## Crystals of space group P4/mmm: density of states near the Fermi level, net spin moment per atom and degree of spin polarisation near the Fermi level

For 16 crystals of space group P4/mmm I ran TPSS calculations in VASP. The table shows the resulting density of states near the Fermi level, net spin moment per atom and degree of spin polarisation near the Fermi level. All geometries had been relaxed with PBE before I ran these calculations.

| crystal | DOS within 0.2 eV of the Fermi level (states/eV per atom) | net moment per atom (μB) | degree of spin polarisation (%) |
|---|---|---|---|
| LaMn2Ge2C | 0.61 | 0.22 | 7.92 |
| TiRuPb2O6 | 0.28 | 0.14 | 13.61 |
| MnFe6Co | 0.67 | 2.04 | 17.16 |
| V2SiN | 0.95 | 0.16 | 17.27 |
| Co6WMo | 0.56 | 0.23 | 20.97 |
| Mn2FeSiC | 0.77 | 0.46 | 29.93 |
| SrCaFe2O6 | 0.22 | 0.69 | 30.38 |
| Mn6Co2CN | 0.70 | 1.92 | 34.80 |
| Mn6Hg2CN | 0.57 | 1.92 | 40.65 |
| Mn6GaInC2 | 0.70 | 0.98 | 42.69 |
| AlCo6Mo | 1.15 | 0.54 | 48.44 |
| Y2VCrO6 | 0.30 | 0.48 | 50.13 |
| La2AlFeO6 | 0.26 | 0.23 | 57.44 |
| La2ScFeO6 | 0.42 | 0.22 | 79.44 |
| NiSnPF | 1.02 | 0.20 | 80.74 |
| Pr2VCrO6 | 0.63 | 0.90 | 95.81 |

I can't see any clear relation between the degree of spin polarisation near the Fermi level and the net spin moment per atom in this table. I get the largest net spin moment per atom for MnFe6Co, 2.04 μB, and the smallest net spin moment per atom for TiRuPb2O6, 0.14 μB.